# Computed work function and density of states near the Fermi level of films with (100) faces

I ran PBEsol calculations in CP2K 2026.2 for 15 films with (100) faces, and the table collects the resulting work function and density of states near the Fermi level. Before these calculations, the structures had been relaxed with a different method, PBE.

| crystal | crystal structure | film | work function (eV) | DOS within 0.2 eV of the Fermi level (states/eV per atom) |
|---|---|---|---|---|
| BaAgRhAs2(100) | I-4m2 | 8.9 Å | 3.9 | 0.5 |
| CuAg2Sn(100) | Pmn2_1 | 4.7 Å | 4.6 | 0.5 |
| Cu5Pd(100) | C2/m | 6.3 Å | 5.0 | 0.4 |
| CoNiSiGe(100) | P2_1 | 4.6 Å | 4.9 | 0.6 |
| IrMo(100) | Pmma | 11.1 Å | 5.0 | 0.9 |
| YPd2Sb2(100) | P4/nmm | 6.7 Å | 4.0 | 0.4 |
| WAs2(100) | C2/m | 12.0 Å | 4.7 | 0.6 |
| WMoSi4(100) | C2/m | 7.9 Å | 4.6 | 0.6 |
| Hf4CdPt(100) | C2/m | 5.8 Å | 4.0 | 2.1 |
| GaNi2As(100) | Pmn2_1 | 5.2 Å | 4.8 | 0.7 |
| NbMoSi4(100) | Cmmm | 6.9 Å | 4.3 | 0.8 |
| NbMo(100) | Cmmm | 6.5 Å | 3.6 | 1.9 |
| Ru2SbP(100) | Pmn2_1 | 4.7 Å | 4.7 | 1.0 |
| NbW2(100) | I4/mmm | 6.4 Å | 4.3 | 0.9 |
| Ti2W5Si5Ge3(100) | – | 8 Å, Ti at the surface | 4.2 | 0.6 |

Comparing the work function with the density of states near the Fermi level across the table, no obvious trend shows up.